## Computed density of states near the Fermi level, formation energy and density for crystals of space group C222

Here we compare 10 crystals of space group C222 by their density of states near the Fermi level, formation energy and density. Every value comes from an r2SCAN calculation in the unnamed code.

```json
[
  {"crystal": "TaV2Ge6", "DOS within 0.2 eV of the Fermi level (states/eV per atom)": 0.471, "formation energy (eV/atom)": -0.14, "density (g/cm³)": 8.833},
  {"crystal": "CuAuSn8", "DOS within 0.2 eV of the Fermi level (states/eV per atom)": 0.404, "formation energy (eV/atom)": 0.08, "density (g/cm³)": 8.155},
  {"crystal": "HfNb2Si6", "DOS within 0.2 eV of the Fermi level (states/eV per atom)": 0.215, "formation energy (eV/atom)": -0.52, "density (g/cm³)": 6.554},
  {"crystal": "Ti2TaGe6", "DOS within 0.2 eV of the Fermi level (states/eV per atom)": 0.319, "formation energy (eV/atom)": -0.34, "density (g/cm³)": 8.307},
  {"crystal": "AuPdSn8", "DOS within 0.2 eV of the Fermi level (states/eV per atom)": 0.368, "formation energy (eV/atom)": -0.06, "density (g/cm³)": 8.398},
  {"crystal": "Ti2NbGe6", "DOS within 0.2 eV of the Fermi level (states/eV per atom)": 0.330, "formation energy (eV/atom)": -0.38, "density (g/cm³)": 7.249},
  {"crystal": "TiMo2Si6", "DOS within 0.2 eV of the Fermi level (states/eV per atom)": 0.338, "formation energy (eV/atom)": -0.47, "density (g/cm³)": 5.578},
  {"crystal": "TiNb2Si6", "DOS within 0.2 eV of the Fermi level (states/eV per atom)": 0.242, "formation energy (eV/atom)": -0.54, "density (g/cm³)": 5.164},
  {"crystal": "TiTa2Si6", "DOS within 0.2 eV of the Fermi level (states/eV per atom)": 0.228, "formation energy (eV/atom)": -0.50, "density (g/cm³)": 7.484},
  {"crystal": "Ti2VGe6", "DOS within 0.2 eV of the Fermi level (states/eV per atom)": 0.376, "formation energy (eV/atom)": -0.30, "density (g/cm³)": 7.022}
]
```

Crystals with a higher formation energy mostly have a higher density of states near the Fermi level as well. Compare Ti2TaGe6 with TiMo2Si6. The formation energy is higher for Ti2TaGe6, −0.34 eV/atom against −0.47 eV/atom, and still the density of states near the Fermi level of Ti2TaGe6 is lower: 0.319 states/eV per atom against 0.338 states/eV per atom. Replacing one element by the next in its group moves the formation energy up at some steps and down at others, as in Ti2VGe6 −0.30 eV/atom, Ti2NbGe6 −0.38 eV/atom, Ti2TaGe6 −0.34 eV/atom. The formation energy ranges from −0.54 eV/atom for TiNb2Si6 up to 0.08 eV/atom for CuAuSn8.